The density of states near the Fermi level and Fermi velocity of crystals of four elements

For 11 crystals of four elements, the density of states near the Fermi level and Fermi velocity were calculated with PBEsol using SIESTA, and the results are collected in the following table. The crystal structures were not relaxed with the method used for the properties but, in a preceding step, with PBE. Unlike the other columns, the mean atomic mass does not come from the calculations. It is fixed by the formula of each crystal.

```
crystal	structure	DOS within 0.2 eV of the Fermi level (states/eV per atom)	mean atomic mass (u)	mean Fermi velocity (×10⁵ m/s)
InCuAuSb	P3m1	0.33	124.27	9.70
AlAuSeS	R3m	0.20	83.75	4.38
GaInAsN	P3m1	0.30	68.37	4.08
TiAlAgRu	F-43m	0.74	70.95	3.70
TaNbAsP	Imm2	0.18	94.94	3.38
TiAlCoCu	P4mm	0.72	49.33	2.87
CoCuAuPt	Pmm2	0.92	128.63	2.79
MnFeCoNi	P4mm	0.84	57.10	2.60
AlCoCuPt	P4mm	0.85	86.14	2.55
TiAlWMo	F-43m	1.06	88.66	2.41
LuTiNbAl	Pmm2	1.17	85.68	2.39
```

The Fermi velocity and the density of states near the Fermi level broadly move in opposite directions. Where the Fermi velocity is higher, the density of states near the Fermi level is usually lower. The trend does not hold for every pair. For InCuAuSb the Fermi velocity is 9.70 ×10⁵ m/s, higher than the 3.38 ×10⁵ m/s of TaNbAsP, but the density of states near the Fermi level of InCuAuSb is 0.33 states/eV per atom, which is higher than the 0.18 states/eV per atom found for TaNbAsP. Of the crystals listed, InCuAuSb has the highest Fermi velocity (9.70 ×10⁵ m/s), while the lowest Fermi velocity belongs to LuTiNbAl (2.39 ×10⁵ m/s).